## Calculated minimum direct gaps for crystals that contain selenium

The values in the following table, the minimum direct gaps of 13 crystals that contain selenium, were obtained from PW91 calculations in FLEUR. All structures had been relaxed with PBEsol before the properties were calculated with a different method. Unlike the other columns, the mean atomic mass is not calculated but taken from the chemical formula.

\begin{tabular}{lrrr}
\hline
crystal & structure & mean atomic mass (u) & minimum direct gap (eV) \\
\hline
HgGeSe2 & Pmn2\_1 & 107.79 & 0.5 \\
ZnCdSe2 & P3m1 & 83.93 & 0.7 \\
Zn2TeSe & P-4m2 & 84.33 & 1.0 \\
MgSe & rock salt & 51.64 & 2.6 \\
TaCu3Se2S2 & Cmm2 & 74.21 & 2.1 \\
PbSe & rock salt & 143.09 & 0.3 \\
Zn3Pb3Se5S & P3m1 & 103.72 & 0.8 \\
Mg2Hg3Se5 & Imm2 & 104.52 & 0.3 \\
Mg2SeS & P3m1 & 39.91 & 2.9 \\
Mg2SeS & P-4m2 & 39.91 & 2.8 \\
Pb2TeSe & P3m1 & 155.24 & 0.9 \\
ZrHfSe4 & P-4m2 & 97.60 & 0.3 \\
MgAlSe2I & P2/m & 67.23 & 1.4 \\
\hline
\end{tabular}

Averaged over the 4 crystals that contain sulfur, the minimum direct gap comes to 2.1 eV. For the remaining crystals the mean is 0.9 eV. Crystals with a higher mean atomic mass tend to have a smaller minimum direct gap. Not every pair fits, however. Compared with ZrHfSe4, Pb2TeSe has the higher mean atomic mass, 155.24 u against 97.60 u, and still its minimum direct gap of 0.9 eV is larger than the 0.3 eV of ZrHfSe4.